Listed in this table are 11 crystals of space group I4/mcm, together with their linear thermal expansion coefficient at 300 K and elastic constant C13. All values were calculated with PBEsol using VASP.

| crystal | linear thermal expansion at 300 K (×10⁻⁶/K) | C13 (GPa) |
|---|---|---|
| KHF2 | 46.72 | 15.2 |
| KBrF4 | 42.07 | 17.7 |
| KAgF4 | 35.33 | 22.0 |
| InTlTe2 | 28.13 | 16.7 |
| CsInSe2 | 26.90 | 7.9 |
| Al2Cu | 14.80 | 66.1 |
| GaPt3 | 9.48 | 210.3 |
| Ti2Fe | 7.36 | 98.4 |
| Zr2Fe | 6.60 | 82.6 |
| Mn2B | 6.55 | 234.0 |
| Cr2B | 5.98 | 206.6 |

A tendency is apparent: the linear thermal expansion coefficient at 300 K is mostly smaller in those crystals where the elastic constant C13 is higher. Compare KBrF4 and CsInSe2: the elastic constant C13 is higher for KBrF4 (17.7 GPa against 7.9 GPa), whereas the linear thermal expansion coefficient at 300 K of KBrF4 is larger (42.07 ×10⁻⁶/K against 26.90 ×10⁻⁶/K). This does not follow the tendency. At the upper end of the range in elastic constant C13 stands Mn2B, with 234.0 GPa. At the lower end stands CsInSe2, with 7.9 GPa. Averaged over the 3 crystals that contain fluorine, the elastic constant C13 amounts to 18.3 GPa. For the others, the average is 115.3 GPa.